Mean nearest-neighbour distance and surface energy for a set of films with (0001) faces

Listed below are the mean nearest-neighbour distance and surface energy of 12 films with (0001) faces. All values were obtained from calculations with PBEsol in VASP 6.6.1.

\begin{tabular}{lrrrr}
\hline
crystal & crystal structure & film & mean nearest-neighbour distance (Å) & surface energy (J/m²) \\
\hline
Sn3N4(0001) & P6\_3/m & 5.2 Å & 2.01 & 1.716 \\
MgNi4S6(0001) & R-3 & 16.0 Å & 2.26 & 0.992 \\
NiSi2(0001) & CdI2 type & 10.6 Å & 2.37 & 1.752 \\
CoNi2(0001) & CdI2 type & 12.0 Å & 2.43 & 2.204 \\
WMo3(0001) & R-3m & 4.5 Å & 2.46 & 3.447 \\
GaFe3(0001) & P6\_3/mmc & 8.2 Å & 2.47 & 2.167 \\
Cu(0001) & hcp & 16.5 Å & 2.52 & 1.594 \\
Mg2Au3(0001) & P-3m1 & 5.6 Å & 2.67 & 0.753 \\
Mg3Au(0001) & P6\_3/mmc & 12.7 Å & 2.74 & 0.967 \\
CaMg2Bi2(0001) & P-3m1 & 7.6 Å & 2.91 & 0.560 \\
Cd(0001) & hcp & 7.9 Å & 3.01 & 0.390 \\
Bi(0001) & R-3m & 7.8 Å & 3.07 & 0.278 \\
\hline
\end{tabular}

The smallest mean nearest-neighbour distance is obtained for Sn3N4(0001), with 2.01 Å, and the largest for Bi(0001), with 3.07 Å. A higher surface energy tends to go with a smaller mean nearest-neighbour distance in this table. An exception is found in WMo3(0001) and Sn3N4(0001): WMo3(0001) has the higher surface energy of the two (3.447 J/m² against 1.716 J/m²), yet its mean nearest-neighbour distance is larger than that of Sn3N4(0001) (2.46 Å against 2.01 Å). The tendency is also not followed by GaFe3(0001) and MgNi4S6(0001). For GaFe3(0001), the surface energy (2.167 J/m²) is higher than for MgNi4S6(0001) (0.992 J/m²), but the mean nearest-neighbour distance (2.47 Å) is larger than for MgNi4S6(0001) (2.26 Å).